**Calculated lattice parameter a, band gap and formation energy for crystals of space group P31m that contain nitrogen**

These 9 crystals of space group P31m that contain nitrogen are listed with their lattice parameter a, band gap and formation energy, which we calculated with PBEsol in Quantum ESPRESSO.

<table>
<tr><th>crystal</th><th>a (Å)</th><th>band gap (eV)</th><th>formation energy (eV/atom)</th></tr>
<tr><td>Sc2AlGa3P5N</td><td>6.71</td><td>0.224</td><td>-0.487</td></tr>
<tr><td>Al3Ga3As2PN3</td><td>6.14</td><td>0.000</td><td>-0.307</td></tr>
<tr><td>YGa3In2N6</td><td>5.86</td><td>1.038</td><td>-0.482</td></tr>
<tr><td>Sc6Al3Ga2BN12</td><td>5.65</td><td>2.280</td><td>-1.319</td></tr>
<tr><td>Ta2NbCr3N6</td><td>5.41</td><td>0.000</td><td>-0.722</td></tr>
<tr><td>TaNb2V3N6</td><td>5.31</td><td>0.000</td><td>-0.959</td></tr>
<tr><td>TaNbN</td><td>5.26</td><td>0.000</td><td>-1.095</td></tr>
<tr><td>Hf3WMo2C3N3</td><td>5.14</td><td>0.000</td><td>-0.732</td></tr>
<tr><td>In6As5N</td><td>7.20</td><td>0.000</td><td>-0.119</td></tr>
</table>

Sort by formation energy and the lattice parameter a mostly climbs along, though a few crystals step out of line. Take Hf3WMo2C3N3 and Sc6Al3Ga2BN12: the formation energy is higher for Hf3WMo2C3N3 (-0.732 eV/atom against -1.319 eV/atom), but the lattice parameter a is smaller (5.14 Å against 5.65 Å). The largest lattice parameter a belongs to In6As5N, at 7.20 Å, and the smallest lattice parameter a to Hf3WMo2C3N3, at 5.14 Å. The mean lattice parameter a is 5.33 Å for the 3 crystals that contain niobium and 6.12 Å for all the others. Calculated with PBEsol, band gaps are usually smaller than what is measured. Calculations of this kind cannot show whether each of these crystals can be made, and some of them exist only on paper.